### Computed density, formation energy and mean nearest-neighbour distance for crystals that contain ruthenium

For 15 crystals that contain ruthenium, the density, formation energy and mean nearest-neighbour distance were calculated with PET-MAD-S 1.6 using UPET 0.3.1, and the results are given in the table.

| crystal | density (g/cm³) | formation energy (eV/atom) | mean nearest-neighbour distance (Å) |
|---|---|---|---|
| TiAgRu2 (P4/mmm) | 9.88 | −0.048 | 2.6503 |
| AgRu2W (Heusler) | 13.96 | 0.292 | 2.6722 |
| RuP4 (P2_1/c) | 4.77 | −0.512 | 2.2226 |
| Al8Cu3Ru (C222) | 4.73 | −0.238 | 2.5292 |
| Al2RhRu (P2/m) | 8.08 | −0.988 | 2.5587 |
| RuWP2 (Pmn2_1) | 10.32 | −0.419 | 2.4151 |
| TiRuWC (P-6m2) | 11.33 | −0.415 | 2.2570 |
| RuMo (WC type) | 11.19 | 0.079 | 2.6886 |
| RuWGe2 (Heusler) | 12.45 | 0.195 | 2.6509 |
| AgIrRuMo (P3m1) | 13.77 | 0.195 | 2.6901 |
| ZrHfTiRuN4 (Pm) | 9.22 | −1.388 | 2.1525 |
| Ru2Mo2P3C (P3m1) | 7.89 | −0.220 | 2.3317 |
| RuWN2 (P6_3/mmc) | 13.04 | 0.026 | 2.1433 |
| Zr3VRu3Si2 (P-62m) | 7.78 | −0.768 | 2.5988 |
| Ru2Mo2CN3 (P3m1) | 8.76 | 0.143 | 2.0371 |

Values of the formation energy range from −1.388 eV/atom for ZrHfTiRuN4 to 0.292 eV/atom for AgRu2W. Crystals with a higher density tend to have a higher formation energy as well. Counter to the trend, ZrHfTiRuN4 shows a formation energy of −1.388 eV/atom, which is lower than the −0.238 eV/atom found for Al8Cu3Ru, even though ZrHfTiRuN4 has the higher density (9.22 g/cm³ against 4.73 g/cm³).